Computed values of density and minimum direct gap for crystals that contain silicon

This table holds calculated density and minimum direct gap for 9 crystals that contain silicon. I ran the calculations in VASP at the PBEsol level. I cannot tell from these calculations whether every crystal listed here can be made. Some are known only on paper.

```
crystal       structure  density (g/cm³)  minimum direct gap (eV)
Os2Si3             Pbcn            11.06                    0.840
Lu2Si2O7          Fd-3m             7.98                    5.197
HfSi2GeSn2N8         Cm             7.07                    1.091
Hf2Si3C5           P3m1             6.70                    1.244
HfSi2C3           I-4m2             6.22                    0.250
Si2Ge3PbN8           C2             6.09                    1.437
HfSiN2O              Cc             5.53                    3.753
La3SiI5             P-1             5.03                    0.371
Si2GeC3           I-4m2             4.21                    2.020
```

Sorting the crystals by minimum direct gap does not bring their density into any recognisable order. Of the crystals listed, Os2Si3 has the highest density (11.06 g/cm³) and Si2GeC3 the lowest density (4.21 g/cm³).